For 10 crystals that contain germanium I computed the volume per atom, Young's modulus and Debye temperature with PBE in VASP, and the results are collected in the table below.

| crystal | structure | volume per atom (Å³) | Young's modulus (GPa) | elastic Debye temperature (K) |
|---|---|---|---|---|
| RbAlGeO4 | P6_3 | 16.6 | 78.83 | 383.8 |
| TiGeO4 | Cmmm | 10.3 | 293.41 | 736.6 |
| ZrGeO4 | Cmmm | 11.5 | 262.04 | 634.6 |
| ZrHfTiGeO8 | P2 | 12.8 | 133.71 | 423.4 |
| GeC | rock salt | 10.5 | 261.84 | 601.1 |
| HfGeO4 | P-42_1m | 11.2 | 279.36 | 556.8 |
| Si2GeSnO8 | Immm | 9.6 | 333.58 | 771.0 |
| CsRbGeF6 | F-43m | 20.2 | 16.19 | 157.6 |
| HfSiGeSnO8 | Pmmm | 10.9 | 261.67 | 585.2 |
| SiGe | Pm | 21.9 | 132.68 | 446.6 |

The Debye temperature is highest for Si2GeSnO8, at 771.0 K, and lowest for CsRbGeF6, at 157.6 K. On the whole, a higher Young's modulus goes along with a higher Debye temperature in this set.

One pair that goes against the trend is HfGeO4 and GeC. The Young's modulus is 279.36 GPa for HfGeO4 and 261.84 GPa for GeC, while the Debye temperature is 556.8 K and 601.1 K, so the Debye temperature of HfGeO4 is lower despite its higher Young's modulus. The 7 crystals that contain oxygen have a mean Debye temperature of 584.5 K, against 401.8 K for the rest.